For 9 crystals with the cubic Laves structure, the Debye temperature, density of states near the Fermi level and elastic constant C44 given below were calculated with PBE using VASP.

```
crystal	elastic Debye temperature (K)	DOS within 0.2 eV of the Fermi level (states/eV per atom)	C44 (GPa)
V2W	405	0.6	92.5
HfAl2	450	0.3	88.0
CaIr2	280	1.0	76.1
V2Mo	438	0.6	75.1
CaPt2	270	0.7	69.5
CaNi2	367	0.9	48.7
CaPd2	283	0.6	45.7
CaAl2	494	0.5	43.0
SrAl2	385	0.5	39.1
```

Among these crystals the Debye temperature is highest for CaAl2 (494 K) and lowest for CaPt2 (270 K). Density of states near the Fermi level and Debye temperature tend to move in opposite directions, a higher density of states near the Fermi level mostly going with a lower Debye temperature. Although the density of states near the Fermi level of V2Mo is higher than that of SrAl2 (0.6 states/eV per atom against 0.5 states/eV per atom), its Debye temperature is higher (438 K against 385 K). The Debye temperature decreases steadily down the group: CaNi2 367 K, CaPd2 283 K, CaPt2 270 K. Averaged over the 3 crystals that contain aluminium, the Debye temperature is 443 K, compared with 340 K for the rest.